## Table of minimum direct gap, refractive index and mean nearest-neighbour distance for crystals that contain sodium

10 crystals that contain sodium were calculated with PBE in the unnamed code. The table gives their minimum direct gap, refractive index and mean nearest-neighbour distance. Mean atomic mass needs no calculation. The formula fixes it.

```
crystal     structure  minimum direct gap (eV)  mean atomic mass (u)  long-wavelength refractive index  mean nearest-neighbour distance (Å)
NaGaF4          I-4m2                    4.655                  28.1                              1.42                               1.9376
KNaH2S2            Pm                    2.867                  21.4                              1.72                               1.8611
Na3SI           Pm-3m                    2.492                  45.6                              1.85                               2.8826
Na3SI             R3m                    2.492                  45.6                              1.85                               2.8771
NaLuSeS        I4_1md                    1.973                  77.2                              2.47                               2.7319
Na3SbSeS3         R3m                    1.659                  45.7                              2.23                               2.6028
Na3TaSe4        I-43m                    1.645                  70.7                              2.36                               2.6719
NaLi2Bi3S6       C2/m                    1.476                  71.3                              3.01                               2.7756
K2Na2GeSe4       Fddd                    1.468                  57.0                              2.11                               2.7109
Na4GeCS6           Cm                    1.375                  30.7                              2.00                               2.2367
```

As a rule, the entries with higher refractive indices show smaller minimum direct gaps. Compare NaLuSeS with Na4GeCS6: refractive index 2.47 and 2.00, minimum direct gap 1.973 eV and 1.375 eV. Here the higher refractive index comes with the larger minimum direct gap. 4 entries contain selenium. Their minimum direct gap averages 1.686 eV, compared with 2.559 eV for the others. NaGaF4 has the largest minimum direct gap in the table, 4.655 eV, and Na4GeCS6 the smallest, 1.375 eV.

Not all of these crystals need be possible to make. Calculations like these cannot tell, and some of the crystals exist only on paper.